## Calculated maximum atomic spin moments of crystals that contain manganese

I've put the maximum atomic spin moments of 12 crystals that contain manganese into the table below. The figures come from PBE calculations run in GPAW. Bear in mind that the structures were relaxed with a different method, PBEsol, before these runs. Unlike the other values, the mean atomic mass does not depend on the calculations, only on the formula.

\begin{tabular}{lrrr}
\hline
crystal & structure & max. spin moment of an atom (μB) & mean atomic mass (u) \\
\hline
MnCdAu2Cl6 & R3 & 4.3 & 77 \\
MnZnTe2 & R3m & 4.1 & 94 \\
MnHgTe2 & R3m & 4.1 & 128 \\
MnCdTe2 & Cm & 4.0 & 106 \\
MnCr4FeS8 & F-43m & 4.0 & 41 \\
LiMnBe3Au3 & R3 & 3.5 & 85 \\
Mn2ZnAg & P4/mmm & 3.3 & 71 \\
MnFe2Ni9 & P4/mmm & 3.1 & 58 \\
Ba2MnFeO6 & P4/mmm & 2.9 & 48 \\
MnFeCo3Ni3 & P4mm & 2.7 & 58 \\
La4Mn3FeSi4 & Pmm2 & 1.9 & 74 \\
Ti2MnCN2 & P3m1 & 1.8 & 32 \\
\hline
\end{tabular}

The maximum atomic spin moment is largest for MnCdAu2Cl6, at 4.3 μB, and smallest for Ti2MnCN2, at 1.8 μB. The table suggests that the maximum atomic spin moment tends to be larger in crystals whose mean atomic mass is higher, at least as a rule. Take La4Mn3FeSi4 and MnCr4FeS8, which do not fit: the mean atomic mass of La4Mn3FeSi4 is higher (74 u, against 41 u for MnCr4FeS8), whilst its maximum atomic spin moment is smaller (1.9 μB, against 4.0 μB). MnCdTe2 is another exception: its mean atomic mass is higher than that of MnCdAu2Cl6 (106 u against 77 u), yet its maximum atomic spin moment is smaller (4.0 μB against 4.3 μB). The 3 crystals that contain tellurium have a mean maximum atomic spin moment of 4.1 μB, compared with 3.1 μB for the rest.